## Films with (001) faces that contain iron, computed density of states near the Fermi level, net spin moment per atom and mean nearest-neighbour distance

The following table contains the density of states near the Fermi level, net spin moment per atom and mean nearest-neighbour distance of 8 films with (001) faces that contain iron. All values are calculated, using PBE in VASP 6.6.1.

```
crystal	crystal structure	film	DOS within 0.2 eV of the Fermi level (states/eV per atom)	net moment per atom (μB)	mean nearest-neighbour distance (Å)
FeNi(001)	P2/m	6.2 Å	0.9	1.725	2.482
Fe3Co2(001)	–	9 Å, Co at the surface	1.3	2.256	2.460
FeB(001)	Pnma	6.0 Å	0.6	0.887	1.897
Fe2CoNi2(001)	–	13 Å, Co at the surface	1.0	1.687	2.464
Fe2CoRh(001)	Cmcm	4.1 Å	0.7	2.182	2.409
Fe2Co2Ni(001)	C2/m	10.9 Å	1.1	1.903	2.456
Fe2Ni3(001)	Immm	12.6 Å	1.0	1.485	2.463
Fe(001)	bcc	4.2 Å	1.2	2.799	2.446
```

Crystals with a higher density of states near the Fermi level tend to have a larger net spin moment per atom as well. The tendency does not hold for Fe2CoNi2(001) and Fe2CoRh(001). Although the density of states near the Fermi level of Fe2CoNi2(001) is higher (1.0 states/eV per atom, compared with 0.7 states/eV per atom), its net spin moment per atom of 1.687 μB is smaller than the 2.182 μB of Fe2CoRh(001). Of the crystals in the table, Fe(001) has the largest net spin moment per atom (2.799 μB) and FeB(001) the smallest (0.887 μB).